## Table of maximum shift of a host atom and density of states near the Fermi level: selenium interstitials

The table gives maximum shift of a host atom and density of states near the Fermi level for 6 selenium interstitials, calculated with PBE+D3(BJ) in the unnamed code.

| crystal | crystal structure | defect | max. shift of a host atom (Å) | DOS within 0.4 eV of the Fermi level (states/eV per atom) |
|---|---|---|---|---|
| TiSe2 | CdI2 type | Se interstitial, cell of 28 atoms | 0.4 | 0.4 |
| Cu2TeSe | Pmm2 | Se interstitial, cell of 33 atoms | 0.5 | 0.3 |
| NbWSe4 | P-6m2 | Se interstitial, cell of 55 atoms | 1.2 | 0.3 |
| Pt5Se8S2 | P-3m1 | Se interstitial, cell of 46 atoms | 0.7 | 0.2 |
| Hf3Sn3Te4Se2S6 | P3 | Se interstitial, cell of 37 atoms | 0.3 | 0.2 |
| ZrSe3 | P2_1/m | Se interstitial, cell of 33 atoms | 0.9 | 0.2 |

The maximum shift of a host atom and the density of states near the Fermi level show no obvious connection here. Of the crystals listed, the Se interstitial in NbWSe4 has the largest maximum shift of a host atom (1.2 Å). The smallest belongs to the Se interstitial in Hf3Sn3Te4Se2S6 (0.3 Å).